## Selected crystals of space group Ima2: calculated minimum optical phonon frequency and lattice parameter b

The 8 crystals of space group Ima2 below are listed with their minimum optical phonon frequency and lattice parameter b, computed by PET-MAD-S 1.6 in UPET.

```
crystal  min. optical phonon at Γ (cm⁻¹)   b (Å)
ZnGeN2                           -185.34  7.4011
In2TeS                            -36.60  8.4015
ZnSnN2                           -132.63  8.1587
GaBP2                              97.92  7.1414
MgZrN2                           -177.44  8.2494
W5Si2Ge                            96.14  9.6695
ZnSiN2                           -230.20  7.0475
CdCuGe                             70.43  6.3438
```

The minimum optical phonon frequency is highest for GaBP2 and lowest for ZnSiN2, at 97.92 cm⁻¹ and -230.20 cm⁻¹ respectively. Within this set, the lattice parameter b gives no useful indication of the minimum optical phonon frequency.

Replacing one element by the next heavier member of its group raises the minimum optical phonon frequency each time (ZnSiN2 -230.20 cm⁻¹, ZnGeN2 -185.34 cm⁻¹, ZnSnN2 -132.63 cm⁻¹). GaBP2 and ZnSiN2 have almost the same lattice parameter b (7.1414 Å and 7.0475 Å) but clearly different minimum optical phonon frequency (97.92 cm⁻¹ and -230.20 cm⁻¹). In the table of phonon frequencies, negative values denote imaginary frequencies. An imaginary frequency indicates that the structure is not stable in this form.